### Calculated change in volume per atom and distance to the site's neighbours for point defects in crystals that contain tellurium

The table below lists the change in volume per atom and distance to the site's neighbours of 17 point defects in crystals that contain tellurium. All values were calculated with PBE in the unnamed plane-wave code.

```
crystal        crystal structure                      defect  change in volume (%)  mean distance to neighbours (Å)
Cd6Te2SeS3                  P31m   P-doped, cell of 36 atoms                  −0.2                            2.517
ZnCd3Te2Se2                 P3m1  Cu-doped, cell of 32 atoms                  −1.0                            2.563
FeTeS                     Pmn2_1                    12.5% Bi                   0.7                            2.604
Zn3Hg3Te2Se3S               P31m  Ga-doped, cell of 36 atoms                   1.0                            2.636
Zn3Be2Te3Se2                 R3m  Bi-doped, cell of 30 atoms                   0.3                            2.647
Zn2TeSe                    P-4m2  Cl-doped, cell of 32 atoms                   0.4                            2.691
CrNiTe2                    P-3m1                    5.56% Sb                  −0.3                            2.703
LiAuTe                      Fddd  Mg-doped, cell of 24 atoms                  −3.4                            2.719
ZnCdTe2                      R3m  Ga-doped, cell of 28 atoms                  −0.1                            2.755
Zr2TeSO2                    P2_1  Br-doped, cell of 24 atoms                   1.1                            2.757
Cd2HgTe2Se                  Imm2  Sb-doped, cell of 30 atoms                  −0.4                            2.768
In8TeSeS6                     Cm                    12.5% Sn                  −4.0                            2.854
K2SiPbTe4                   C2/m                    16.7% Al                   0.0                            2.870
Pb3TeSeS                    P3m1  Ga-doped, cell of 24 atoms                  −1.4                            2.933
Pb4TeSeS2                    R3m  As-doped, cell of 32 atoms                  −0.8                            3.015
MnCdTe2                     Cmmm  Bi-doped, cell of 32 atoms                   0.3                            3.033
SnPb3TeSe3                    Cm  Sb-doped, cell of 32 atoms                   0.0                            3.131
```

Among these crystals the change in volume per atom is largest for Br-doped Zr2TeSO2 and smallest for In8TeSeS6 with 12.5% Sn, with values of 1.1 % and −4.0 %. In this table the distance to the site's neighbours and the change in volume per atom show no clear relation to each other.